Calculated volume per atom and density of crystals of space group I-4 that contain oxygen

In this experiment the volume per atom and density of 8 crystals of space group I-4 that contain oxygen were computed with PBEsol, and VASP was used for all runs. The table collects the results. Not all of the crystals here are known to be makeable. Some exist only on paper, and the calculations do not settle the question.

<table>
<tr><th>crystal</th><th>volume per atom (Å³)</th><th>density (g/cm³)</th></tr>
<tr><td>Hf2NbAlO8</td><td>10.341</td><td>8.094</td></tr>
<tr><td>VBi2SbO8</td><td>13.089</td><td>7.598</td></tr>
<tr><td>NaAuRe2O8</td><td>13.627</td><td>7.315</td></tr>
<tr><td>SrZrNbPbO6</td><td>13.436</td><td>7.106</td></tr>
<tr><td>HfTiGe2O8</td><td>9.804</td><td>7.052</td></tr>
<tr><td>InCu2BO4</td><td>10.575</td><td>6.217</td></tr>
<tr><td>SrCaHfTiO6</td><td>12.236</td><td>6.108</td></tr>
<tr><td>BSbO4</td><td>13.186</td><td>4.126</td></tr>
</table>

The density spans from 4.126 g/cm³ for BSbO4 to 8.094 g/cm³ for Hf2NbAlO8. In these data the density does not follow the volume per atom in any evident way. To obtain the density, divide the mean atomic mass (in u) by the volume per atom (in Å³) and multiply the result by 1.6605. This gives g/cm³.